For 13 films that contain oxygen, the electron affinity and minimum direct gap given here were computed with r2SCAN, using VASP.

| crystal | crystal structure | film | electron affinity (eV) | minimum direct gap (eV) |
|---|---|---|---|---|
| MgSiO3(0001) | R-3 | 18.3 Å | 0.609 | 4.743 |
| HfO2(100) | Pca2_1 | 5.2 Å | 3.117 | 4.603 |
| YOF(100) | P4/nmm | 5.7 Å | 0.952 | 4.401 |
| Li2MgZrO4(100) | I-4m2 | 8.4 Å | 1.186 | 4.346 |
| Al4GeO8(001) | C2/m | 22.8 Å | 4.046 | 2.824 |
| TiO2(110) | I4_1/amd | 6.7 Å | 4.220 | 2.594 |
| TaNO(001) | C2/m | 6.4 Å | 3.908 | 2.410 |
| ZnSn2O3(100) | C2/m | 8.9 Å | 2.901 | 2.384 |
| ZnCdO2(110) | P4/mmm | 4.5 Å | 4.348 | 2.067 |
| CdO(110) | zinc blende | 5.4 Å | 4.631 | 1.024 |
| ScInCu2O4(11-20) | P-3m1 | 8.1 Å | 3.599 | 0.809 |
| KAlMo2O8(10-10) | P-3m1 | 9.7 Å | 5.957 | 0.779 |
| PdAs2O6(11-20) | P-31m | 9.8 Å | 6.367 | 0.443 |

On the whole, the minimum direct gap runs against the electron affinity. Where the electron affinity is larger, the minimum direct gap is usually smaller. Not every pair follows it, however. For Al4GeO8(001) the electron affinity is 4.046 eV and for ZnSn2O3(100) it is 2.901 eV, so Al4GeO8(001) has the larger electron affinity, but its minimum direct gap of 2.824 eV is larger than the 2.384 eV found for ZnSn2O3(100). No crystal here exceeds PdAs2O6(11-20) in electron affinity, and none falls below MgSiO3(0001), whose value of 0.609 eV compares with 6.367 eV for PdAs2O6(11-20).